**Computed band gaps of crystals that contain silicon**

We calculated band gaps for 13 crystals that contain silicon. The runs used r2SCANh in VASP. Results are in the table. The crystal structures were relaxed beforehand with PBE. Mean atomic mass is included for reference. It is derived from the formula alone.

| crystal | structure | mean atomic mass (u) | band gap (eV) |
|---|---|---|---|
| Si2Ge2Sn | R3m | 64.03 | 0.5 |
| Si6GeSn | P-42m | 44.98 | 0.8 |
| Si7Sn | I-42m | 39.41 | 1.1 |
| HfSi3Pb2N8 | Pm | 56.37 | 1.4 |
| TiSiC2 | P3m1 | 24.99 | 1.9 |
| ZrSiO4 | P-42_1m | 30.55 | 4.1 |
| HfSiO4 | P-42_1m | 45.10 | 4.6 |
| SiGe3O8 | P3 | 31.16 | 4.9 |
| Si4GeSnO12 | C2 | 27.54 | 5.2 |
| TiSiO4 | P6_3mc | 23.32 | 5.4 |
| Si2GeO6 | C222 | 24.98 | 5.9 |
| Sc2HfSiO7 | Cm | 37.13 | 6.0 |
| SiO2 | P4_12_12 | 20.03 | 7.0 |

The band gap of SiO2 is the largest in the set (7.0 eV). The band gap of Si2Ge2Sn is the smallest (0.5 eV). Crystals with a larger band gap mostly have a lower mean atomic mass. An exception: Sc2HfSiO7 has a larger band gap than TiSiC2 (6.0 eV, 1.9 eV), but a higher mean atomic mass (37.13 u, 24.99 u). The same kind of exception occurs for HfSi3Pb2N8 and Si6GeSn. HfSi3Pb2N8 has the larger band gap, 1.4 eV compared with 0.8 eV. Its mean atomic mass, however, is higher, 56.37 u compared with 44.98 u. The 8 crystals that contain oxygen have a mean band gap of 5.4 eV. The others average 1.1 eV.